The 8 crystals of space group R-3m that contain nitrogen in the following table were each treated with r2SCAN+D3(BJ) in the unnamed code, and the table shows the calculated band gap, density, formation energy and lattice parameter a.

| crystal | band gap (eV) | density (g/cm³) | formation energy (eV/atom) | a (Å) |
|---|---|---|---|---|
| Al4GaN5 | 4.071 | 4.91 | −1.2684 | 2.8705 |
| CdCN2 | 2.827 | 4.85 | −0.0636 | 3.5268 |
| Li5NCl2 | 2.520 | 1.90 | −1.3357 | 3.5872 |
| ScInN2 | 2.267 | 6.57 | −1.1084 | 3.2468 |
| GaIn4N5 | 0.764 | 8.40 | −0.0085 | 3.2207 |
| Sc4GaN5 | 0.729 | 4.89 | −1.8568 | 3.1422 |
| Sr2N | 0.000 | 3.59 | −0.7308 | 3.8144 |
| Nb5CN4 | 0.000 | 8.23 | −1.0941 | 3.1246 |

A similar density does not imply a similar band gap. For Al4GaN5 and Sc4GaN5 the densities are 4.91 g/cm³ and 4.89 g/cm³, whereas the band gaps are 4.071 eV and 0.729 eV. The density and the band gap do not appear to be related in any clear way for these crystals.